The following data cover 18 crystals that contain copper. Their volume per atom and density were calculated with CHGNet 0.3.0, using the chgnet package. Mean atomic masses are taken from the formulae and do not come from the calculations.

```
crystal	volume per atom (Å³)	mean atomic mass (u)	density (g/cm³)
CuC6 (P6/mmm)	9.13	19.4	3.5
Sc2Cu2SeS3 (C2)	21.62	49.0	3.8
MgCu2SnS4 (I-4)	20.96	49.8	3.9
Mg3CuO4 (Pm-3m)	9.59	25.1	4.3
Al2CuO4 (spinel)	9.68	25.9	4.4
MgCu2O3 (Pmmn)	10.35	33.2	5.3
ZnCu2GeSe4 (I-42m)	22.57	72.6	5.3
NiCuSe2S2 (P2/m)	17.37	57.4	5.5
ZnCu2GeTe4 (I-42m)	28.01	96.9	5.7
Ga2CuO4 (spinel)	10.70	38.1	5.9
InCuO2 (R-3m)	14.14	52.6	6.2
LaCu2Si2 (I4/mmm)	17.20	64.4	6.2
Cu3AgO2 (Cmce)	14.41	55.1	6.3
Sr2CuWO6 (I4/m)	13.02	51.9	6.6
CoCu3Pd4O8 (R-3m)	11.37	50.2	7.3
Y2CuAu (Heusler)	22.45	109.6	8.1
LaNiCu4 (Cmmm)	15.34	75.3	8.2
CuPt (P4/mmm)	13.91	129.3	15.4
```

The volume per atom ranges from 9.13 Å³ for CuC6 to 28.01 Å³ for ZnCu2GeTe4. On the whole, a larger volume per atom goes with a higher mean atomic mass. Sc2Cu2SeS3 is an exception: its volume per atom is larger than that of CuPt (21.62 Å³ against 13.91 Å³), yet its mean atomic mass is lower (49.0 u against 129.3 u). Another exception is found for MgCu2SnS4 and Cu3AgO2. Of the two, MgCu2SnS4 has the larger volume per atom, at 20.96 Å³ against 14.41 Å³, but its mean atomic mass (49.8 u) is lower than that of Cu3AgO2 (55.1 u). Of the crystals listed, 8 contain oxygen. Their mean volume per atom is 11.66 Å³, compared with 18.86 Å³ for the others. It should be borne in mind that calculations such as these do not establish whether the crystals can be made. Several exist only on paper.